With WC in Elk, the densities of states near the Fermi level were calculated for 11 crystals of three elements. The table collects the results. For the crystal structures, a prior relaxation with PBEsol was used. The column for mean atomic mass comes straight from the formula of each crystal, not from the calculations.

<table>
<tr><th>crystal</th><th>structure</th><th>DOS within 0.2 eV of the Fermi level (states/eV per atom)</th><th>mean atomic mass (u)</th></tr>
<tr><td>Ta6AuPd</td><td>Pm-3</td><td>1.2</td><td>173.6</td></tr>
<tr><td>AlAu2Sn</td><td>P-6m2</td><td>0.3</td><td>134.9</td></tr>
<tr><td>ZrHfMo4</td><td>F-43m</td><td>0.5</td><td>108.9</td></tr>
<tr><td>PdIrSi2</td><td>Pmm2</td><td>0.3</td><td>88.7</td></tr>
<tr><td>LiAg2Sn</td><td>Heusler</td><td>0.2</td><td>85.3</td></tr>
<tr><td>Dy2CF2</td><td>P-3m1</td><td>2.1</td><td>75.0</td></tr>
<tr><td>TiWN2</td><td>P-6m2</td><td>0.2</td><td>64.9</td></tr>
<tr><td>HfNbO4</td><td>Cmmm</td><td>0.5</td><td>55.9</td></tr>
<tr><td>Ti6Si2Ge</td><td>P-62m</td><td>0.6</td><td>46.2</td></tr>
<tr><td>Nb2CrSi6</td><td>C222</td><td>0.4</td><td>45.1</td></tr>
<tr><td>TiMoN2</td><td>P4/mmm</td><td>0.6</td><td>43.0</td></tr>
</table>

In this table, mean atomic mass and density of states near the Fermi level show no clear relation.